For 11 crystals that contain barium we calculated the band gaps with PBEsol, running SIESTA, and the results are summarised below. The geometries used here come from an earlier relaxation with r2SCAN. Unlike the other columns, the mean atomic mass comes straight from the formula rather than from the calculations. As is usual with PBEsol, the calculated band gaps tend to be smaller than measured.

| crystal | band gap (eV) | mean atomic mass (u) |
|---|---|---|
| BaCaZr2O6 (P4/mmm) | 3.1 | 45.6 |
| Ba2TaFeO6 (Fm-3m) | 0.2 | 60.7 |
| Ba2FeMoO6 (Fm-3m) | 0.0 | 52.2 |
| Ba4Ti3SnS12 (I4mm) | 0.0 | 59.8 |
| Ba2ZrTiO6 (Fm-3m) | 2.3 | 51.0 |
| Ba2Fe2Se2Br2O (I4/mmm) | 0.0 | 80.0 |
| Ba2MgMoO6 (Fm-3m) | 2.0 | 49.1 |
| BaSr2Ge3O9 (P4/mmm) | 0.0 | 45.0 |
| BaScNbPbO6 (R3) | 2.7 | 57.8 |
| BaAuO2 (C2/m) | 1.1 | 91.6 |
| Ba2ScNbO6 (P4/mmm) | 0.5 | 50.9 |

The mean band gap is 0.1 eV for the 3 crystals that contain iron and 1.5 eV for the others. The values give no clear sign that band gap and mean atomic mass are connected in this set.